## Calculated density, volume per atom, minimum direct gap and effective hole mass of crystals that contain oxygen

For 13 crystals that contain oxygen, the table gives the density, volume per atom, minimum direct gap and effective hole mass, all calculated in VASP at the r2SCAN level.

```
crystal,density (g/cm³),volume per atom (Å³),minimum direct gap (eV),hole mass (mₑ)
MgZrTiO5 (Amm2),4.1,12.441,3.632,3.140
Ba2ZnGe2O7 (P-42_1m),5.1,16.274,3.905,3.086
LiAlO2 (Pna2_1),2.7,10.035,6.072,2.969
TiSiGeO6 (P2),2.7,16.631,4.837,2.548
ScPO4 (Cmmm),4.0,9.566,1.766,1.919
BaTiFe2O6 (R3),5.5,11.780,1.548,1.780
LaScAl2O6 (P-3m1),4.7,11.844,4.266,1.718
CaZnO2 (R3m),3.9,14.674,2.046,1.469
CrAg2O4 (Cmcm),5.7,13.783,1.187,1.176
NaInO2 (I-42d),4.6,15.429,1.923,1.000
ZrTiPb2O6 (I4/m),8.2,13.173,2.663,0.684
Ti2SnPbO6 (P4mm),6.5,13.300,2.372,0.516
Cu2O (Pn-3m),6.2,12.857,0.770,0.438
```

The effective hole mass and the density mostly move in opposite directions, so a larger effective hole mass usually means a lower density. Compare Ba2ZnGe2O7 with CaZnO2. Although the effective hole mass of Ba2ZnGe2O7 is larger (3.086 mₑ against 1.469 mₑ), its density is higher, at 5.1 g/cm³ against 3.9 g/cm³. Among these, MgZrTiO5 has the largest effective hole mass (3.140 mₑ) and Cu2O has the smallest effective hole mass (0.438 mₑ). Keep in mind that these results say nothing about whether each crystal can be made. Some are known only from calculations.